# Comparing point defects in crystals that contain nitrogen by density of states near the Fermi level, distance to the site's neighbours and change in volume per atom

Here are 16 point defects in crystals that contain nitrogen with their density of states near the Fermi level, distance to the site's neighbours and change in volume per atom. Every value comes from a PBEsol calculation run in VASP.

```
crystal     crystal structure                                                             defect  DOS within 0.4 eV of the Fermi level (states/eV per atom)  mean distance to neighbours (Å)  change in volume (%)
Ga2PN                    P3m1                                         Mg-doped, cell of 36 atoms                                                        0.1                            1.978                  -0.2
HfNbCN                   P3m1                                                            11.1% W                                                        0.2                            2.178                  -0.5
ZrHfCN                    R3m                                          S-doped, cell of 28 atoms                                                        0.3                            2.462                   3.2
ScN                    I4/mmm                    25% Sr, +1.6% biaxial strain in the (001) plane                                                        0.3                            2.361                   7.0
Zr2Hf2TiN5               R-3m                                                            6.67% B                                                        0.3                            2.282                   1.3
ZrHf2TiN4                P2/m                                                            12.5% O                                                        0.3                            2.323                   0.5
ZrHfTiN3                 P3m1                                          P-doped, cell of 24 atoms                                                        0.3                            2.393                   4.6
ZrTiTa2N4                Pmm2  Hf-doped, −1% biaxial strain in the (001) plane, cell of 32 atoms                                                        0.4                            2.207                  -0.2
Zr2TiN3                  Immm                                                            16.7% O                                                        0.4                            2.316                   0.5
HfTi7N8                  C2/m                                                            6.25% O                                                        0.4                            2.208                   0.2
Ti5NbN6                 P-3m1                                         Zr-doped, cell of 48 atoms                                                        0.4                            2.213                   0.6
Ti6CN5                   P2/m                                                            16.7% V                                                        0.4                            2.089                  -1.7
Cr2Mo2CN3                P3m1                                                            12.5% V                                                        0.4                            2.057                   0.5
Nb2Cr2CN                 P4mm                                         Ti-doped, cell of 24 atoms                                                        0.5                            2.113                   1.4
WN                    WC type                                                           12.5% Mo                                                        0.5                            2.201                  -0.2
Nb3VC2N2                 P3m1                                                             25% Cl                                                        0.6                            2.626                   6.2
```

Of all the crystals here, ScN with 25% Sr has the largest change in volume per atom (7.0 %) and Ti6CN5 with 16.7% V the smallest (-1.7 %). Look down the table and a trend appears: crystals whose change in volume per atom is larger usually have a distance to the site's neighbours that is larger. The trend does not hold for Cr2Mo2CN3 with 12.5% V and Hf-doped ZrTiTa2N4. With 0.5 % against -0.2 %, Cr2Mo2CN3 with 12.5% V is the one whose change in volume per atom is larger, but its distance to the site's neighbours is smaller (2.057 Å against 2.207 Å).